### Results for films that contain nitrogen: mean nearest-neighbour distance and surface energy

The following table contains 9 films that contain nitrogen. For each, the mean nearest-neighbour distance and surface energy were computed with PET-OMAD-S in UPET 0.3.1.

<table>
<tr><th>crystal</th><th>crystal structure</th><th>film</th><th>mean nearest-neighbour distance (Å)</th><th>surface energy (J/m²)</th></tr>
<tr><td>Hf3CN2(100)</td><td>C2/m</td><td>9.7 Å</td><td>2.1831</td><td>3.56</td></tr>
<tr><td>ZrTiN2(010)</td><td>C2/m</td><td>4.7 Å</td><td>2.0826</td><td>2.93</td></tr>
<tr><td>Ti4Al2CN(11-20)</td><td>P-3m1</td><td>6.1 Å</td><td>2.1630</td><td>2.45</td></tr>
<tr><td>Zr2HfTiN2(010)</td><td>Amm2</td><td>7.6 Å</td><td>2.1478</td><td>2.17</td></tr>
<tr><td>HfTi3N2(010)</td><td>Amm2</td><td>13.9 Å</td><td>2.0748</td><td>2.03</td></tr>
<tr><td>Ti2PN(11-20)</td><td>R-3m</td><td>7.9 Å</td><td>2.1437</td><td>1.87</td></tr>
<tr><td>InAlN2(010)</td><td>Pna2_1</td><td>13.3 Å</td><td>1.9288</td><td>1.83</td></tr>
<tr><td>Nb4N3(100)</td><td>I4/mmm</td><td>6.5 Å</td><td>2.1042</td><td>1.50</td></tr>
<tr><td>Li2ZrN2(10-11)</td><td>P-3m1</td><td>5.0 Å</td><td>2.0525</td><td>1.37</td></tr>
</table>

A higher surface energy mostly goes together with a larger mean nearest-neighbour distance in this table. One departure from the trend concerns ZrTiN2(010) and Zr2HfTiN2(010). With a surface energy of 2.93 J/m², ZrTiN2(010) lies above Zr2HfTiN2(010) at 2.17 J/m², but its mean nearest-neighbour distance, 2.0826 Å, is smaller than that of Zr2HfTiN2(010), 2.1478 Å. The tendency likewise fails for HfTi3N2(010) relative to Nb4N3(100). With values of 2.03 J/m² and 1.50 J/m², the surface energy of HfTi3N2(010) is higher, whereas its mean nearest-neighbour distance (2.0748 Å) is smaller than that of Nb4N3(100) (2.1042 Å). The mean surface energy is 2.59 J/m² for the 3 crystals that contain hafnium and 1.99 J/m² for all other crystals in the table. The highest surface energy in the table belongs to Hf3CN2(100) (3.56 J/m²), the lowest to Li2ZrN2(10-11) (1.37 J/m²).